For each of 16 point defects in crystals that contain aluminium, the table gives the change in volume per atom and density of states near the Fermi level as calculated with r2SCAN in VASP.

```
crystal	crystal structure	defect	change in volume (%)	DOS within 0.4 eV of the Fermi level (states/eV per atom)
AlRu	CsCl type	6.25% Nb	1.32	0.7
Zr10AlGaSn6	P-31m	10% Hf	-0.41	0.6
HfAl	P4/mmm	25% Nb	-2.76	0.6
AlCo	CsCl type	Ni-doped, cell of 32 atoms	0.32	0.5
TiNbAlC	P-3m1	25% Hf	2.20	0.3
AlRe3	Cmcm	C-doped, cell of 24 atoms	-3.53	0.6
YAl3	Cu3Au type	25% Ca	0.59	0.3
ZrAl	WC type	V-doped, cell of 36 atoms	-1.44	0.9
AlGaNi2	Heusler	Pb-doped, cell of 32 atoms	3.12	0.4
Ta4AlC3	P6_3/mmc	25% Hg	1.02	0.3
Zr2Al4C5	R-3m	8.33% Sn	1.62	0.1
V2AlC	P6_3/mmc	25% Cl	5.04	0.6
ZrAl3	I4/mmm	25% W	-4.02	0.3
ZrAlNi	P-62m	16.7% Au	2.93	0.6
AlAg4	R-3m	3.57% In	0.98	0.3
Al2Cu	I4/mcm	12.5% Cd	4.20	0.3
```

The data show no evident relation between the density of states near the Fermi level and the change in volume per atom.